## Computed surface energy and ionisation energy in films that contain arsenic

The table lists the surface energy and ionisation energy of 10 films that contain arsenic, calculated with PBEsol in VASP.

```
crystal          crystal structure    film  surface energy (J/m²)  ionisation energy (eV)
Al3As2P(100)                 I-4m2   9.9 Å                    0.9                     5.4
Al5InAs3P3(010)                 Cm  12.0 Å                    0.8                     5.4
Al2InAsP2(100)                Imm2   6.0 Å                    0.9                     5.4
LiAsSe2(010)                    Cc   8.1 Å                    0.2                     5.3
AlGa3As2P2(010)                 Cm   7.9 Å                    0.8                     5.3
Ga2AsCl(100)                Pmn2_1   4.0 Å                    0.2                     5.3
AlInAsP(010)                    Pm  18.4 Å                    0.7                     5.2
AlB3As2P2(010)                  Cm   6.8 Å                    1.0                     5.2
Al2In2AsN3(010)                 Cm   5.3 Å                    1.1                     5.1
Mg2AsCl(11-20)                 R3m  10.9 Å                    0.0                     4.5
```

The surface energy ranges from 0.0 J/m² for Mg2AsCl(11-20) to 1.1 J/m² for Al2In2AsN3(010). There is no obvious connection here between the surface energy and the ionisation energy. Grouping the table shows a mean surface energy of 0.9 J/m² among the 7 crystals that contain aluminium and of 0.1 J/m² among the remainder.